For 16 crystals that contain copper, the density of states near the Fermi level and mean nearest-neighbour distance were computed at the PBEsol level with the unnamed plane-wave code. The values are given in the table.

```
crystal               DOS within 0.2 eV of the Fermi level (states/eV per atom)  mean nearest-neighbour distance (Å)
CuAgN (P6_3/mmc)                                                           0.61                                 2.17
CuSnP2 (I-42d)                                                             0.48                                 2.31
Al2Cu (antifluorite)                                                       0.28                                 2.48
Cu2Ru (I4/mmm)                                                             0.80                                 2.53
In2Ni4CuAg (Pm)                                                            0.52                                 2.56
InCu2 (P4/nmm)                                                             0.37                                 2.56
Cu3Ge (P6_3/mmc)                                                           0.28                                 2.56
NiCuAgSn (R3m)                                                             0.42                                 2.57
Ni2CuPdSn4 (P2/m)                                                          0.46                                 2.58
CuPt (P4/mmm)                                                              1.03                                 2.62
AlCuAg (C2/m)                                                              0.24                                 2.63
TbCuAs2 (P4/nmm)                                                           1.96                                 2.65
ZrCu (P4/nmm)                                                              0.59                                 2.68
CaCu2Sn2 (Cmcm)                                                            0.34                                 2.71
CuAg2Sn (P2_1/m)                                                           0.25                                 2.74
CuAg2Pd3Sn2 (Pmm2)                                                         0.38                                 2.79
```

Within this set of crystals, the mean nearest-neighbour distance showed no clear dependence on the density of states near the Fermi level.

Whether every crystal considered here can be synthesised was not addressed by these calculations, and some of them are known only in theory.